The values in the table below are the mean nearest-neighbour distance, lattice parameter c and formation energy of 6 crystals of space group I4mm that contain platinum, calculated with r2SCAN+SOC using the unnamed plane-wave code.

<table>
<tr><th>crystal</th><th>mean nearest-neighbour distance (Å)</th><th>c (Å)</th><th>formation energy (eV/atom)</th></tr>
<tr><td>MgGa3Pt</td><td>2.59</td><td>12.058</td><td>-0.423</td></tr>
<tr><td>BaGa3Pt</td><td>2.73</td><td>10.665</td><td>-0.695</td></tr>
<tr><td>SrGa3Pt</td><td>2.66</td><td>10.638</td><td>-0.729</td></tr>
<tr><td>LaGa3Pt</td><td>2.63</td><td>10.503</td><td>-0.911</td></tr>
<tr><td>Cs2PtCl5F</td><td>2.53</td><td>10.416</td><td>-1.665</td></tr>
<tr><td>Cs2PtClF5</td><td>2.28</td><td>8.495</td><td>-2.254</td></tr>
</table>

The order by lattice parameter c and the order by formation energy are identical for every crystal in the table. LaGa3Pt and Cs2PtCl5F have nearly the same lattice parameter c, 10.503 Å and 10.416 Å, yet their formation energies differ clearly, at -0.911 eV/atom and -1.665 eV/atom. MgGa3Pt comes out with the largest lattice parameter c in the table (12.058 Å), and Cs2PtClF5 with the smallest lattice parameter c (8.495 Å).